# Computed band gap and mean nearest-neighbour distance of some crystals that contain hafnium

Calculations with revPBE in VASP give the band gap and mean nearest-neighbour distance of the 8 crystals that contain hafnium collected in the table.

```
crystal              band gap (eV)  mean nearest-neighbour distance (Å)
HfO2 (P4_2/nmc)               4.72                               2.0660
Sr2HfGeO6 (Fm-3m)             4.02                               2.1285
HfO2 (fluorite)               3.84                               2.2073
Sr2ZrHfO6 (Fm-3m)             3.50                               2.2581
ZrHfN2 (P4/mmm)               0.00                               2.2914
Hf2Si2PCl (P4mm)              0.00                               2.6467
HfSi (Cmmm)                   0.00                               2.7299
HfZn2 (cubic Laves)           0.00                               2.7683
```

If we separate the 4 crystals that contain oxygen from the rest, we find a mean band gap of 4.02 eV for them and of 0.00 eV for the others. Crystals with a larger mean nearest-neighbour distance mostly have a smaller band gap. As a rule, band gaps from revPBE fall below the measured values.